Below, 12 point defects in crystals that contain gold with their change in volume per atom and distance to the site's neighbours, each value calculated at the PET-OMAD-S level in UPET.

| crystal | crystal structure | defect | change in volume (%) | mean distance to neighbours (Å) |
|---|---|---|---|---|
| Ti3Au | Pm-3n | 16.7% Hf | 4.21 | 2.98 |
| Cu5AuSn2 | Amm2 | 25% Pb | 2.53 | 2.89 |
| AlAuS2 | P6_3/mmc | 25% Cd | 1.50 | 2.54 |
| Ga2InAu2 | P6_3/mmc | 8.33% Cd | 1.02 | 2.84 |
| ZnAuP3 | C2/m | 16.7% Al | 0.15 | 2.63 |
| MgAlAu2 | P6_3/mmc | Ga-doped, cell of 32 atoms | 0.15 | 2.65 |
| AuBiO3 | Ama2 | 8.33% N | -0.05 | 1.96 |
| AgAu2Pd | P2/m | 25% Mg | -0.40 | 2.84 |
| InAu3 | Pmmn | 12.5% Ga | -0.85 | 2.89 |
| Li3Au | Fm-3m | Ga-doped, cell of 32 atoms | -0.97 | 2.69 |
| TaAu3Te2S2 | Cmm2 | 25% Bi, −0.8% biaxial strain in the (010) plane | -1.30 | 2.82 |
| AuSn | NiAs type | 25% Al | -4.82 | 2.77 |

Change in volume per atom and distance to the site's neighbours show no clear relation in this table. The change in volume per atom of Ti3Au with 16.7% Hf is the largest in the set (4.21 %), and that of AuSn with 25% Al is the smallest (-4.82 %).